# Crystals that contain scandium compared by band gap and elastic constant C44

Below you will find 8 crystals that contain scandium, each with its band gap and elastic constant C44. These numbers were calculated, not measured: the method is r2SCAN+D3(BJ), and the program is the unnamed code.

```
crystal,structure,band gap (eV),C44 (GPa)
ScGaAu2Se4,P-3m1,0.40,3.3
ScSiTe3,P-31m,0.83,9.7
ScInN2,P3m1,1.83,53.8
Sc3ZnGaCdO8,R3m,3.33,53.9
ScGaN2,P3m1,2.66,58.1
Sc2Zr2O7,Fd-3m,2.29,69.1
Sc2ZnO4,spinel,3.69,95.9
ScN,rock salt,0.31,181.3
```

Knowing the band gap of a crystal here does not tell you much about its elastic constant C44. On average, the band gap is 3.10 eV for the 3 crystals that contain oxygen and 1.21 eV for the remaining ones.